Table: maximum shift of a host atom and outward shift of the neighbours of germanium vacancies

This table gives calculated values of the maximum shift of a host atom and outward shift of the neighbours for 13 germanium vacancies. All calculations were carried out with PBEsol in GPAW 26.7.0.

| crystal | crystal structure | defect | max. shift of a host atom (Å) | mean outward shift of neighbours (Å) |
|---|---|---|---|---|
| Si3Ge2 | C2/m | Ge vacancy (next to 3 Ge and 1 Si), cell of 29 atoms | 0.434 | -0.366 |
| Ge4TeSeS2 | – | Ge vacancy (next to 2 S and 1 Te), sheet, cell of 31 atoms | 0.358 | 0.280 |
| Si2GeC | R3m | Ge vacancy, cell of 27 atoms | 0.518 | -0.362 |
| Si7Ge5 | Cm | Ge vacancy (site 5 of 5), cell of 35 atoms | 2.043 | -0.607 |
| Si3Ge5 | P3m1 | Ge vacancy (site 4 of 5), cell of 31 atoms | 0.364 | -0.263 |
| Si3Ge | P3m1 | Ge vacancy (site 1 of 3), cell of 47 atoms | 0.367 | -0.337 |
| Si7Ge9 | Pm | Ge vacancy (site 8 of 9), cell of 31 atoms | 0.398 | -0.351 |
| Si5Ge5Sn2 | Pm | Ge vacancy (site 3 of 5), cell of 23 atoms | 0.315 | -0.273 |
| SiGe5Sn2 | P3m1 | Ge vacancy (site 1 of 5), −2.4% biaxial strain in the (0001) plane, cell of 31 atoms | 1.977 | -0.593 |
| Si5Ge7 | P3m1 | Ge vacancy (site 5 of 7), cell of 47 atoms | 0.417 | -0.377 |
| Si2GeN4 | Imma | Ge vacancy, cell of 27 atoms | 0.096 | 0.084 |
| SiGe2 | P3m1 | Ge vacancy (site 8 of 8), cell of 35 atoms | 0.478 | -0.447 |
| Ge3N4 | I-43d | Ge vacancy, cell of 27 atoms | 0.102 | -0.006 |

The Ge vacancy in Ge4TeSeS2 has the largest outward shift of the neighbours in the table, at 0.280 Å, whereas the smallest outward shift of the neighbours belongs to the Ge vacancy in Si7Ge5, at -0.607 Å. If the crystals are compared in pairs, the one with the larger maximum shift of a host atom usually has the smaller outward shift of the neighbours.

Compare the Ge vacancy in Ge4TeSeS2 with the Ge vacancy in Ge3N4: the Ge vacancy in Ge4TeSeS2 has the larger maximum shift of a host atom (0.358 Å against 0.102 Å) but the larger outward shift of the neighbours (0.280 Å against -0.006 Å). The Ge vacancy in Si2GeC and the Ge vacancy in Si5Ge7 also go against the trend. The maximum shift of a host atom of the Ge vacancy in Si2GeC is larger than that of the Ge vacancy in Si5Ge7 (0.518 Å and 0.417 Å respectively), but the outward shift of the neighbours of the Ge vacancy in Si2GeC, at -0.362 Å, is larger than the -0.377 Å found for the Ge vacancy in Si5Ge7. Although the maximum shift of a host atom of the Ge vacancy in Ge4TeSeS2 (0.358 Å) is almost equal to that of the Ge vacancy in Si3Ge5 (0.364 Å), their outward shifts of the neighbours differ clearly, at 0.280 Å and -0.263 Å.